Below are the density and volume per atom for 13 crystals that contain tantalum, calculated with PBEsol as implemented in VASP. The mean atomic mass is included for reference and follows from the formula, not from any calculation.

| crystal | density (g/cm³) | volume per atom (Å³) | mean atomic mass (u) |
|---|---|---|---|
| LuSc2TaO7 (C222_1) | 7.2 | 11.680 | 50.7 |
| Ti2TaAlC2 (P6_3/mmc) | 7.1 | 12.748 | 54.6 |
| RbK3Ta4O12 (C2) | 5.8 | 15.896 | 55.9 |
| LuTaGe2O6 (P4/mmm) | 7.3 | 13.572 | 59.7 |
| TaSi5Ge6 (Pmm2) | 4.8 | 21.914 | 63.1 |
| TiTa2Nb3N6 (P3m1) | 10.2 | 10.472 | 64.4 |
| Li2Ta2Te3O3 (R3) | 7.3 | 18.401 | 80.7 |
| Ta3V3C2N (P3) | 11.3 | 12.007 | 81.5 |
| Sc2TaNbFe2Ru2 (P4mm) | 9.4 | 14.934 | 84.7 |
| Ta3WN4 (Imm2) | 15.5 | 10.500 | 97.8 |
| TaWN2 (P-6) | 14.8 | 11.055 | 98.2 |
| Ta5Pt3Si8 (Pm) | 11.9 | 14.908 | 107.2 |
| Na2SrTa2Te7 (I4/mmm) | 5.6 | 34.152 | 115.7 |

- There is a general tendency for the density to be lower where the volume per atom is larger, with some exceptions.
- This does not hold for Ta5Pt3Si8 and LuSc2TaO7: the volume per atom of Ta5Pt3Si8 is larger (14.908 Å³ compared with 11.680 Å³), but its density is higher, 11.9 g/cm³ against 7.2 g/cm³.
- What makes Ta5Pt3Si8 the denser crystal, despite its larger volume per atom, is its mean atomic mass of 107.2 u, compared with 50.7 u for LuSc2TaO7. Since density is mean atomic mass over volume per atom, the heavier atoms are the reason.
- The same happens with Sc2TaNbFe2Ru2 and Ti2TaAlC2, where Sc2TaNbFe2Ru2 has a larger volume per atom of 14.934 Å³ against 12.748 Å³ for Ti2TaAlC2 and still ends up with a higher density, 9.4 g/cm³ as opposed to 7.1 g/cm³.
- The reason Sc2TaNbFe2Ru2 ends up denser than Ti2TaAlC2 despite taking more volume per atom is simply that its mean atomic mass is higher, 84.7 u compared with 54.6 u. Density is the mean atomic mass over the volume per atom, so the heavier atoms outweigh the extra room.
- Taking only the 4 crystals that contain nitrogen, the average density is 12.9 g/cm³, compared with 7.4 g/cm³ for those that do not.
- For TiTa2Nb3N6 and Ta3WN4 the volume per atom is practically the same (10.472 Å³ and 10.500 Å³), whereas the density comes out at 10.2 g/cm³ and 15.5 g/cm³ respectively.